Calculated minimum direct gap, mean nearest-neighbour distance and electron affinity of films with (001) faces

Each row of the table corresponds to one of 10 films with (001) faces and gives its minimum direct gap, mean nearest-neighbour distance and electron affinity. The values were calculated with PBEsol using VASP.

```
crystal       crystal structure                     film  minimum direct gap (eV)  mean nearest-neighbour distance (Å)  electron affinity (eV)
LiScO2(001)            P4_12_12                    6.6 Å                      3.4                                1.903                     1.6
HfO2(001)              P4_2/mnm                    9.6 Å                      4.0                                1.965                     2.1
AgAsO2(001)                  C2                    6.3 Å                      2.3                                1.898                     2.9
YN(001)               rock salt                    7.3 Å                      0.2                                2.350                     3.0
CdSb(001)                  Pbca                    4.3 Å                      1.2                                2.734                     3.5
Ti2GeO6(001)                 C2                   11.9 Å                      3.4                                1.737                     3.6
WPbO4(001)               I4_1/a                    8.9 Å                      3.1                                1.920                     4.0
RuTe2(001)                 Pa-3                    6.4 Å                      0.3                                2.557                     4.5
NaReO4(001)              I4_1/a                   11.5 Å                      3.4                                1.870                     4.6
MgZnO2(001)                   –  12 Å, Zn at the surface                      1.2                                2.067                     4.7
```

Of all entries, CdSb(001) has the largest mean nearest-neighbour distance, at 2.734 Å, while Ti2GeO6(001) has the smallest mean nearest-neighbour distance, at 1.737 Å. In general, the mean nearest-neighbour distance runs against the minimum direct gap: where the minimum direct gap is larger, the mean nearest-neighbour distance is usually smaller. An example that runs the other way is HfO2(001), whose minimum direct gap of 4.0 eV is larger than the 2.3 eV of AgAsO2(001), while its mean nearest-neighbour distance, 1.965 Å, is larger than the 1.898 Å found for AgAsO2(001).